Below are 12 crystals that contain oxygen. Their minimum direct gaps were calculated with r2SCAN+rVV10. The program was VASP. The crystal structures were relaxed beforehand with PBE. The mean atomic mass was not calculated. It is taken from the formula.

\begin{tabular}{lrrr}
\hline
crystal & structure & mean atomic mass (u) & minimum direct gap (eV) \\
\hline
Mg3ZnO4 & Pm-3m & 25.3 & 3.92 \\
AlGaO3 & Cc & 28.9 & 3.61 \\
AlGaO3 & Cm & 28.9 & 3.72 \\
Li2TaPO6 & R-3 & 32.2 & 4.28 \\
SrTiO3 & Imma & 36.7 & 2.27 \\
Na2TaNbO6 & P4/mmm & 41.6 & 2.40 \\
WMoO6 & P4mm & 47.0 & 0.39 \\
TaNbO5 & Pm & 50.6 & 2.74 \\
InCuO2 & Pna2\_1 & 52.6 & 0.67 \\
TaAsO4 & Cmcm & 53.3 & 2.10 \\
La2O3 & P6/mmm & 65.2 & 2.35 \\
CeIn2PbO6 & R32 & 67.3 & 0.76 \\
\hline
\end{tabular}

The minimum direct gap and the mean atomic mass tend to move in opposite directions. There may be exceptions. An exception is La2O3. Its minimum direct gap of 2.35 eV is larger than the 0.39 eV of WMoO6. Its mean atomic mass of 65.2 u is higher than the 47.0 u of WMoO6. The minimum direct gap ranges from 0.39 eV for WMoO6 to 4.28 eV for Li2TaPO6.